# Computed volume per atom and Fermi velocity of crystals of two elements

Below are 14 crystals of two elements. For each one, the table shows the volume per atom and Fermi velocity that come out of our PBE+D3(BJ) calculations in GPAW 26.7.0.

\begin{tabular}{lrrr}
\hline
crystal & structure & volume per atom (Å³) & mean Fermi velocity (×10⁵ m/s) \\
\hline
AlSn & R-3m & 22.0 & 14.116 \\
GaP & WC type & 17.2 & 10.474 \\
AlSn & C2/m & 22.2 & 9.570 \\
InTe & NiAs type & 29.6 & 8.352 \\
Zn2N & R-3m & 12.0 & 6.926 \\
WP2 & I4/mmm & 13.3 & 6.837 \\
BaSi2 & P6/mmm & 24.4 & 5.522 \\
WS3 & ReO3 type & 25.1 & 5.334 \\
CuSe & Pmmn & 17.4 & 5.301 \\
RhSe2 & CdI2 type & 18.9 & 5.297 \\
CuSe & wurtzite & 20.0 & 4.876 \\
NaS2 & CdI2 type & 18.6 & 3.566 \\
CrN & I4/mmm & 9.3 & 3.201 \\
TaTe2 & R3m & 25.4 & 2.718 \\
\hline
\end{tabular}

The Fermi velocity runs from 2.718 ×10⁵ m/s for TaTe2 up to 14.116 ×10⁵ m/s for AlSn (R-3m). If we plot Fermi velocity against volume per atom for these crystals, we get no clear pattern. For GaP we find a volume per atom of 17.2 Å³ and a Fermi velocity of 10.474 ×10⁵ m/s. For CuSe (Pmmn) the volume per atom is about the same, 17.4 Å³, but the Fermi velocity is clearly different, 5.301 ×10⁵ m/s.